Crystals of two elements: mean nearest-neighbour distance and net spin moment per atom

This page collects calculated values of mean nearest-neighbour distance and net spin moment per atom for 7 crystals of two elements. All calculations were carried out in GPAW 26.7.0 with PBEsol.

```
crystal    structure  mean nearest-neighbour distance (Å)  net moment per atom (μB)
MnSe2           Pnma                               2.3931                       0.0
VTe2       CdI2 type                               2.6659                       0.2
Fe3C4          Fd-3m                               1.8397                       0.4
MnPt5           Cmmm                               2.7143                       0.7
ScFe2       P6_3/mmc                               2.5500                       0.8
LuFe2    cubic Laves                               2.6280                       0.9
Co2Ni         I4/mcm                               2.2430                       1.4
```

Among the crystals listed, Co2Ni has the largest net spin moment per atom, at 1.4 μB, while MnSe2 has the smallest, at 0.0 μB. In this set of crystals, the net spin moment per atom shows no clear dependence on the mean nearest-neighbour distance.